## Computed linear thermal expansion coefficient at 300 K, longitudinal speed of sound and transverse speed of sound of selected crystals of three elements

Here we collect calculated linear thermal expansion coefficient at 300 K, longitudinal speed of sound and transverse speed of sound for 17 crystals of three elements. The calculations used PBE and were run in VASP.

```json
[
  {"crystal": "KNa3Cl4", "structure": "Pm-3m", "linear thermal expansion at 300 K (×10⁻⁶/K)": 48.10, "longitudinal speed of sound (km/s)": 4.37, "transverse speed of sound (km/s)": 2.50},
  {"crystal": "KNa3F4", "structure": "Pm-3m", "linear thermal expansion at 300 K (×10⁻⁶/K)": 44.48, "longitudinal speed of sound (km/s)": 5.30, "transverse speed of sound (km/s)": 3.07},
  {"crystal": "CsCaH3", "structure": "cubic perovskite", "linear thermal expansion at 300 K (×10⁻⁶/K)": 18.81, "longitudinal speed of sound (km/s)": 4.08, "transverse speed of sound (km/s)": 2.55},
  {"crystal": "CsCaF3", "structure": "cubic perovskite", "linear thermal expansion at 300 K (×10⁻⁶/K)": 18.58, "longitudinal speed of sound (km/s)": 4.58, "transverse speed of sound (km/s)": 2.60},
  {"crystal": "HgZnTe2", "structure": "P-4m2", "linear thermal expansion at 300 K (×10⁻⁶/K)": 10.26, "longitudinal speed of sound (km/s)": 3.02, "transverse speed of sound (km/s)": 1.58},
  {"crystal": "Al2RhIr", "structure": "P4/mmm", "linear thermal expansion at 300 K (×10⁻⁶/K)": 8.94, "longitudinal speed of sound (km/s)": 5.66, "transverse speed of sound (km/s)": 3.00},
  {"crystal": "AlCuO2", "structure": "R-3m", "linear thermal expansion at 300 K (×10⁻⁶/K)": 7.26, "longitudinal speed of sound (km/s)": 7.42, "transverse speed of sound (km/s)": 3.99},
  {"crystal": "InCuO2", "structure": "R-3m", "linear thermal expansion at 300 K (×10⁻⁶/K)": 5.44, "longitudinal speed of sound (km/s)": 5.24, "transverse speed of sound (km/s)": 2.42},
  {"crystal": "TiNbH4", "structure": "P4/mmm", "linear thermal expansion at 300 K (×10⁻⁶/K)": 5.21, "longitudinal speed of sound (km/s)": 6.65, "transverse speed of sound (km/s)": 3.25},
  {"crystal": "Ti2NbB6", "structure": "R-3m", "linear thermal expansion at 300 K (×10⁻⁶/K)": 5.10, "longitudinal speed of sound (km/s)": 10.51, "transverse speed of sound (km/s)": 6.71},
  {"crystal": "Ti2TaB6", "structure": "R-3m", "linear thermal expansion at 300 K (×10⁻⁶/K)": 5.08, "longitudinal speed of sound (km/s)": 9.16, "transverse speed of sound (km/s)": 5.87},
  {"crystal": "Al2SbP", "structure": "P-4m2", "linear thermal expansion at 300 K (×10⁻⁶/K)": 4.57, "longitudinal speed of sound (km/s)": 5.71, "transverse speed of sound (km/s)": 3.26},
  {"crystal": "AlInP2", "structure": "P-4m2", "linear thermal expansion at 300 K (×10⁻⁶/K)": 4.57, "longitudinal speed of sound (km/s)": 5.81, "transverse speed of sound (km/s)": 3.25},
  {"crystal": "Al4SbP3", "structure": "P-43m", "linear thermal expansion at 300 K (×10⁻⁶/K)": 4.17, "longitudinal speed of sound (km/s)": 6.58, "transverse speed of sound (km/s)": 3.75},
  {"crystal": "AlBN2", "structure": "P-4m2", "linear thermal expansion at 300 K (×10⁻⁶/K)": 3.73, "longitudinal speed of sound (km/s)": 12.18, "transverse speed of sound (km/s)": 7.30},
  {"crystal": "AlB2P3", "structure": "Imm2", "linear thermal expansion at 300 K (×10⁻⁶/K)": 3.55, "longitudinal speed of sound (km/s)": 9.59, "transverse speed of sound (km/s)": 5.88},
  {"crystal": "AlB3N4", "structure": "P-43m", "linear thermal expansion at 300 K (×10⁻⁶/K)": 2.84, "longitudinal speed of sound (km/s)": 13.57, "transverse speed of sound (km/s)": 8.40}
]
```

Of all the crystals listed, KNa3Cl4 has the largest linear thermal expansion coefficient at 300 K, at 48.10 ×10⁻⁶/K. The smallest value belongs to AlB3N4, at 2.84 ×10⁻⁶/K. The linear thermal expansion coefficient at 300 K and the longitudinal speed of sound tend to move in opposite directions here: a larger linear thermal expansion coefficient at 300 K usually comes with a lower longitudinal speed of sound.

The trend does not hold for AlCuO2 and Al2SbP. The linear thermal expansion coefficient at 300 K is 7.26 ×10⁻⁶/K for AlCuO2 and 4.57 ×10⁻⁶/K for Al2SbP, while the longitudinal speed of sound is 7.42 km/s and 5.71 km/s respectively, so the longitudinal speed of sound of AlCuO2 is higher. Averaged over the 8 crystals that contain aluminium, the linear thermal expansion coefficient at 300 K is 4.95 ×10⁻⁶/K. For the remaining crystals the mean is 17.90 ×10⁻⁶/K.